Crystals of two elements and their calculated density and volume per atom

This table gives the density and volume per atom of 12 crystals of two elements as calculated with PBE in VASP 6.6.1. No calculation enters the mean atomic mass, which follows from the composition given by each formula.

\begin{tabular}{lrrr}
\hline
crystal & density (g/cm³) & volume per atom (Å³) & mean atomic mass (u) \\
\hline
LiH3 (Fm-3m) & 0.81 & 5.12 & 2 \\
BO (P2\_13) & 1.91 & 11.64 & 13 \\
Si4N (Cm) & 2.80 & 15.00 & 25 \\
Mg3S2 (R-3m) & 2.00 & 22.70 & 27 \\
B3As4 (I-43d) & 5.05 & 15.60 & 47 \\
Sc5Mo (P4/mmm) & 2.42 & 36.66 & 53 \\
SbS3 (ReO3 type) & 2.80 & 32.36 & 54 \\
GaCo4 (F-43m) & 6.96 & 14.58 & 61 \\
NaRh (Cmmm) & 6.29 & 16.61 & 63 \\
Sr3Nb (I4/mmm) & 3.97 & 37.23 & 89 \\
TaV (CsCl type) & 12.06 & 15.96 & 116 \\
BaNd (Fd-3m) & 5.13 & 45.56 & 141 \\
\hline
\end{tabular}

Crystals with a larger volume per atom tend to have a higher mean atomic mass as well. Mg3S2 and GaCo4 go against this tendency: Mg3S2 has the larger volume per atom (22.70 Å³ against 14.58 Å³), yet its mean atomic mass is lower, 27 u against 61 u.